### Calculated lattice parameter a and formation energy of crystals of the CsCl type

For this report I calculated the lattice parameter a and formation energy of 10 crystals of the CsCl type with optB88-vdW, using SIESTA, and the results are collected in the table. The mean atomic mass in the table is not a result of my calculations. It follows directly from the formula of each crystal.

| crystal | mean atomic mass (u) | a (Å) | formation energy (eV/atom) |
|---|---|---|---|
| LaIn | 126.86 | 3.959 | -0.511 |
| LaCd | 125.66 | 3.900 | -0.343 |
| LaAg | 123.39 | 3.796 | -0.279 |
| HfZn | 121.94 | 3.277 | -0.189 |
| NbMo | 94.43 | 3.231 | -0.129 |
| NiSn | 88.70 | 3.197 | 0.197 |
| NiMo | 77.32 | 2.994 | 0.263 |
| VMo | 73.45 | 3.074 | -0.134 |
| NiGe | 65.66 | 2.988 | 0.060 |
| ZnCu | 64.46 | 2.955 | -0.123 |

As far as I can see, the mean atomic mass tends to be higher where the lattice parameter a is larger, with some exceptions. For VMo and NiMo, the relation is reversed. The lattice parameter a of VMo is larger (3.074 Å against 2.994 Å), but its mean atomic mass is lower (73.45 u against 77.32 u). I found the largest lattice parameter a for LaIn, at 3.959 Å, while the smallest belongs to ZnCu, at 2.955 Å. The 3 crystals that contain lanthanum have a mean lattice parameter a of 3.885 Å, while the others have a mean of 3.102 Å.